Here we compare 15 crystals that contain chromium by their elastic constant C12 and maximum zone-centre phonon frequency without LO shift. All values come from calculations with MACE-MPA-0 in MACE 0.3.16.

```
crystal            C12 (GPa)  max. phonon at Γ, no LO shift (cm⁻¹)
CrAuSe2 (P-3m1)           85                                   181
Cr6CdGe (Pm-3)           133                                   242
ZnCr2Ni3 (P4/mmm)         63                                   259
LiCrAsCl (P3m1)           32                                   273
NaCrS2 (R-3m)             46                                   300
TiCrN2 (P4/mmm)          174                                   415
TiCr3Si4 (R3)            122                                   418
TaCrN2 (P4/mmm)          298                                   430
NbCrN2 (R-3m)            213                                   481
TaNb2CrN4 (R-3m)         229                                   501
NbCr2WN2 (P4mm)          239                                   531
ZrTi3CrN5 (I4mm)         197                                   533
Ta3CrMo2N6 (P3m1)        260                                   534
CrMo2N3 (P-3m1)          277                                   622
CrW2MoN4 (P-3m1)         304                                   622
```

The lowest elastic constant C12 belongs to LiCrAsCl (32 GPa), the highest elastic constant C12 to CrW2MoN4 (304 GPa). Crystals with a higher maximum zone-centre phonon frequency without LO shift mostly have a higher elastic constant C12 as well. The tendency does not hold for ZrTi3CrN5 and TaCrN2. Although ZrTi3CrN5 has a higher maximum zone-centre phonon frequency without LO shift (533 cm⁻¹ against 430 cm⁻¹), its elastic constant C12 is lower than that of TaCrN2 (197 GPa against 298 GPa). If we average over the 9 crystals that contain nitrogen, we obtain an elastic constant C12 of 243 GPa. The remaining crystals give 80 GPa.